This table holds the static permittivity, electronic permittivity and volume per atom that I calculated for 8 crystals that contain zinc. The calculations were done with r2SCAN in the unnamed code. The mean atomic mass is given by the formula and was not part of the calculations.

```
crystal       structure  mean atomic mass (u)  static relative permittivity  electronic relative permittivity  volume per atom (Å³)
MgZnO2              R3m                 30.42                             7                             3.475                 11.83
MgZn3F8            Immm                 31.04                             7                             2.289                 11.36
Li4Zn4AsP3        P-43m                 38.09                            15                             9.080                 15.89
Zn2GaCuS4         I-42m                 49.03                             9                             6.295                 19.07
ZnBeSe2           P-4m2                 58.08                             9                             5.966                 19.87
ZnSe        zinc blende                 72.18                             9                             6.407                 22.73
ZnBeTe2             R3m                 82.40                             9                             7.331                 25.60
ZnTe           wurtzite                 96.49                            10                             7.654                 28.58
```

In most cases I see a higher static permittivity go along with a higher electronic permittivity. The largest value of electronic permittivity in this set, 9.080, is that of Li4Zn4AsP3. The smallest, 2.289, is that of MgZn3F8.